Table of energy above the bulk and band gap for sheets that contain lead

We consider 8 sheets that contain lead. Their energy above the bulk and band gap were computed in VASP 6.6.1 at the rev-vdW-DF2 level and are listed below.

```
crystal,form,energy above the bulk (J/m²),band gap (eV)
BaSn2PbF8,2 layers,0.358,3.9
CdPbO2,4 layers,0.366,0.7
GePbPBr,2 layers,0.340,0.6
HgPbSe2,single layer,0.281,0.4
GeSnPb2S4,2 layers,0.764,0.0
SnPbSe3,2 layers,0.400,0.0
TiPbTe3,2 layers,0.385,0.0
GeSnPbTe4,2 layers,0.464,0.0
```

Crystals with a higher energy above the bulk tend to have a smaller band gap. The rule is not strict. BaSn2PbF8 is an exception. Its energy above the bulk is higher than that of HgPbSe2 (0.358 J/m² against 0.281 J/m²). Yet its band gap, 3.9 eV, is larger than that of HgPbSe2, 0.4 eV.